Crystals of space group Amm2: calculated formation energy, volume per atom and density of states near the Fermi level

We calculated the formation energy, volume per atom and density of states near the Fermi level of 9 crystals of space group Amm2 with PBEsol in VASP 6.6.1, and the table collects the results. Only the mean atomic mass is taken from the formula. The other values are calculated.

```
crystal	mean atomic mass (u)	formation energy (eV/atom)	volume per atom (Å³)	DOS within 0.2 eV of the Fermi level (states/eV per atom)
BaCdSn2	121.79	-0.2899	33.1	0.443
YCdSn2	109.68	-0.3266	26.0	0.589
SrCdSn2	109.36	-0.2835	29.5	0.379
Ti3Ga2Pt3B	97.68	-0.6120	14.1	0.776
CaCdSn2	97.48	-0.2841	27.3	0.392
Mn5Ir2Mo	94.39	-0.1357	12.0	1.134
Hf2Ru3MoSi3	93.38	-0.7896	14.8	0.581
SrScSi2Sn2	71.03	-0.2914	22.7	0.411
Cr3Fe3Ge2	58.60	-0.0321	11.6	0.923
```

The volume per atom and the density of states near the Fermi level tend to move in opposite directions: a larger volume per atom usually means a lower density of states near the Fermi level. The tendency does not hold for BaCdSn2 and CaCdSn2. Although BaCdSn2 has the larger volume per atom, 33.1 Å³ compared with 27.3 Å³, its density of states near the Fermi level of 0.443 states/eV per atom is higher than the 0.392 states/eV per atom of CaCdSn2. A mean density of states near the Fermi level of 0.443 states/eV per atom holds for the 5 crystals that contain tin, against 0.853 states/eV per atom for the rest.

These results say nothing about whether each crystal can be made. Several exist only as calculated structures.